## Values of maximum gap near the Fermi level, distance to the site's neighbours and change in volume per atom in point defects in crystals that contain molybdenum

Here are 7 point defects in crystals that contain molybdenum with their maximum gap near the Fermi level, distance to the site's neighbours and change in volume per atom. The values were calculated with rVV10, using the unnamed plane-wave code.

| crystal | crystal structure | defect | max. gap near the Fermi level (eV) | mean distance to neighbours (Å) | change in volume (%) |
|---|---|---|---|---|---|
| MoSe2 | P6_3/mmc | Ir-doped, cell of 24 atoms | 0.2 | 2.5899 | 0.45 |
| WMo3Te8 | P-6m2 | 12.5% Sb | 0.2 | 2.8340 | −1.31 |
| MoS2 | P6_3/mmc | Pt-doped, cell of 24 atoms | 0.3 | 2.4788 | 2.02 |
| MoTe2 | P6_3/mmc | 25% Se | 0.5 | 2.6016 | −5.30 |
| WMoS4 | Cm | P-doped, cell of 36 atoms | 0.7 | 2.4589 | −0.57 |
| MoO3 | Pnma | 25% Li | 0.7 | 2.0053 | 1.90 |
| WMoO6 | Pm | F-doped, +3% biaxial strain in the (001) plane, cell of 32 atoms | 1.3 | 2.1537 | 0.46 |

As a rough guide, the crystals whose distance to the site's neighbours is larger are mostly the ones whose maximum gap near the Fermi level is smaller. Compare MoTe2 with 25% Se with Ir-doped MoSe2: the distance to the site's neighbours is 2.6016 Å for MoTe2 with 25% Se and 2.5899 Å for Ir-doped MoSe2, so MoTe2 with 25% Se has the larger distance to the site's neighbours. Even so, its maximum gap near the Fermi level of 0.5 eV is larger than the 0.2 eV of Ir-doped MoSe2.